# Results for crystals that contain lead: Debye temperature, elastic constant C13 and longitudinal speed of sound

We calculated the Debye temperature, elastic constant C13 and longitudinal speed of sound of 17 crystals that contain lead with MACE-MPA-0. The runs were done in MACE 0.3.16. The table below collects the results.

| crystal | structure | elastic Debye temperature (K) | C13 (GPa) | longitudinal speed of sound (km/s) |
|---|---|---|---|---|
| YPbPSe | P4/mmm | 250 | 25 | 4.1 |
| SiPb3 | R3m | 90 | 30 | 2.4 |
| SrPbO2 | P-3m1 | 232 | 35 | 3.8 |
| GePb2C | P3m1 | 168 | 39 | 3.0 |
| HgPb2B2O6 | R-3m | 152 | 52 | 3.6 |
| Zn2PbS3 | P-3m1 | 243 | 53 | 4.1 |
| YPbPO | P4/mmm | 287 | 54 | 4.6 |
| Pb2SO | R-3m | 125 | 56 | 3.1 |
| Sr2NbPbO6 | P4/mmm | 387 | 58 | 5.5 |
| LiInPb2O6 | P-31m | 362 | 65 | 4.9 |
| ZrNbPb2O6 | I4mm | 259 | 81 | 4.3 |
| CaSn2PbO6 | P4/mmm | 469 | 85 | 6.0 |
| SrHf2PbO6 | P4/mmm | 440 | 90 | 5.8 |
| ZrNbPb2O6 | P4/m | 342 | 113 | 5.1 |
| NbAlPb2O6 | P4/mmm | 473 | 114 | 5.9 |
| BePbN2 | I-42d | 420 | 123 | 5.4 |
| CaRu2PbO6 | P4/mmm | 361 | 144 | 5.6 |

The elastic constant C13 reaches its maximum of 144 GPa for CaRu2PbO6. Its minimum, 25 GPa, belongs to YPbPSe. We observe a positive trend between the elastic constant C13 and the longitudinal speed of sound. Exceptions may occur. The trend does not hold for BePbN2 and CaSn2PbO6. BePbN2 has an elastic constant C13 of 123 GPa, which is higher than the 85 GPa of CaSn2PbO6. Its longitudinal speed of sound of 5.4 km/s is still lower than the 6.0 km/s of CaSn2PbO6.